## Surface energy and mean nearest-neighbour distance for films with (010) faces that contain phosphorus

We calculated surface energy and mean nearest-neighbour distance for 10 films with (010) faces that contain phosphorus. The method was MACE-MPA-0. The program was MACE 0.3.16. The results are listed below.

| crystal | crystal structure | film | surface energy (J/m²) | mean nearest-neighbour distance (Å) |
|---|---|---|---|---|
| Ta3As2P(010) | Imm2 | 15.2 Å | 2.3 | 2.539 |
| Co2P(010) | Pnma | 5.2 Å | 2.1 | 2.196 |
| MnCoP(010) | Pnma | 3.4 Å | 2.0 | 2.269 |
| TaAsP(010) | C2/m | 10.0 Å | 1.6 | 2.439 |
| MoP2(010) | Cmc2_1 | 16.7 Å | 1.3 | 2.259 |
| Al4GaAsP4(010) | Cm | 5.9 Å | 0.8 | 2.336 |
| Al5As2P3(010) | Imm2 | 9.8 Å | 0.7 | 2.376 |
| Al2GaAs2P(010) | Imm2 | 5.9 Å | 0.7 | 2.395 |
| Al2AsP(010) | Pmc2_1 | 13.6 Å | 0.6 | 2.389 |
| BaPSe3(010) | P2_1/c | 12.2 Å | 0.3 | 2.444 |

The mean nearest-neighbour distance ranges from 2.196 Å for Co2P(010) to 2.539 Å for Ta3As2P(010). No clear trend links surface energy and mean nearest-neighbour distance in these data.